Calculated change in volume per atom, distance to the site's neighbours and maximum gap near the Fermi level of point defects in crystals that contain oxygen

Below are 7 point defects in crystals that contain oxygen with their change in volume per atom, distance to the site's neighbours and maximum gap near the Fermi level. All values were calculated with PBE in SIESTA 5.4.2.

| crystal | crystal structure | defect | change in volume (%) | mean distance to neighbours (Å) | max. gap near the Fermi level (eV) |
|---|---|---|---|---|---|
| HfO2 | P2_1/c | 25% Nb | −1.110 | 2.142 | 2.83 |
| SrZrO3 | cubic perovskite | Ta-doped, cell of 40 atoms | −1.008 | 2.015 | 3.07 |
| SiO2 | P1 | 12.5% N | −0.604 | 1.708 | 4.15 |
| Ta2O5 | Cmmm | 12.5% W | −0.490 | 1.963 | 1.79 |
| WO3 | P4/ncc | 25% V | −0.224 | 1.817 | 0.40 |
| MgO | wurtzite | In-doped, cell of 36 atoms | 3.130 | 2.184 | 2.54 |
| CdHClO | P6_3mc | P-doped, cell of 32 atoms | 5.515 | 1.431 | 1.57 |

The maximum gap near the Fermi level is largest for SiO2 with 12.5% N, at 4.15 eV, and smallest for WO3 with 25% V, at 0.40 eV. Broadly, the larger the maximum gap near the Fermi level, the smaller the change in volume per atom, though the rule is not strict. There are exceptions, such as SiO2 with 12.5% N compared with HfO2 with 25% Nb. The maximum gap near the Fermi level is larger for SiO2 with 12.5% N, at 4.15 eV rather than 2.83 eV, and yet the change in volume per atom is larger, at −0.604 % rather than −1.110 %.